Table of net spin moments per atom for crystals that contain manganese

With GPAW, the net spin moments per atom were computed at the r2SCAN level for 16 crystals that contain manganese, which are collected in the following table. The crystal structures used here had been relaxed beforehand with PBEsol. The mean atomic mass is not a calculated result but follows directly from the chemical formula.

\begin{tabular}{lrrr}
\hline
crystal & structure & mean atomic mass (u) & net moment per atom (μB) \\
\hline
MnAu4 & C2/m & 169 & 0.000 \\
Mn2AlB2 & Cmmm & 32 & 0.176 \\
MnNiO3 & R-3 & 32 & 0.200 \\
Mn3Zn2O8 & C2/m & 33 & 0.692 \\
MnFeIr6 & P4/mmm & 158 & 0.729 \\
Na2MnCoAs2 & P-4m2 & 52 & 0.797 \\
MnPt5 & Cmmm & 172 & 0.837 \\
Mn2CoNiSi2 & P-6m2 & 47 & 1.032 \\
MnTe2 & Pa-3 & 103 & 1.110 \\
MnCdSe2 & P3m1 & 81 & 1.250 \\
MnNiSb & half-Heusler & 78 & 1.337 \\
MnCoNiGe & F-43m & 61 & 1.448 \\
Mn3GaCo4 & P4/mmm & 59 & 1.502 \\
Mn3InC & Pm-3m & 58 & 1.677 \\
Mn2FeSb & F-43m & 72 & 1.903 \\
MnCo7 & P4/mmm & 58 & 1.925 \\
\hline
\end{tabular}

The largest net spin moment per atom in the table is found for MnCo7 (1.925 μB), the smallest for MnAu4 (0.000 μB). No clear relation between the net spin moment per atom and the mean atomic mass is seen in this table.